Entries: 9 films with (11-20) faces. For each, band gap, electron affinity and ionisation energy as calculated with HSE06@PBE (GPAW 26.7.0). Geometry from a prior relaxation with PBE.

| crystal | crystal structure | film | band gap (eV) | electron affinity (eV) | ionisation energy (eV) |
|---|---|---|---|---|---|
| GaAlP2(11-20) | P3m1 | 9.7 Å | 2.393 | 3.674 | 6.07 |
| ZnCdHgS3(11-20) | P3m1 | 4.1 Å | 2.842 | 3.774 | 6.62 |
| ZnCdTeSe(11-20) | P3m1 | 4.4 Å | 3.109 | 3.249 | 6.36 |
| KNaCl2(11-20) | R-3m | 10.6 Å | 5.565 | 1.415 | 6.98 |
| CdS(11-20) | wurtzite | 12.6 Å | 2.465 | 4.267 | 6.73 |
| GaInP2(11-20) | R3m | 4.1 Å | 2.610 | 3.354 | 5.96 |
| MgZnO2(11-20) | R3m | 4.9 Å | 3.680 | 3.240 | 6.92 |
| Ca2NCl(11-20) | P-3m1 | 7.2 Å | 1.767 | 1.541 | 3.31 |
| GaAlAs2(11-20) | R3m | 10.2 Å | 1.429 | 4.064 | 5.49 |

Crystals with a higher ionisation energy mostly have a larger band gap as well. CdS(11-20) vs ZnCdTeSe(11-20): the ionisation energy of CdS(11-20) is higher (6.73 eV vs 6.36 eV), its band gap smaller (2.465 eV vs 3.109 eV). Contrary to the trend. The largest band gap belongs to KNaCl2(11-20) (5.565 eV) and the smallest to GaAlAs2(11-20) (1.429 eV).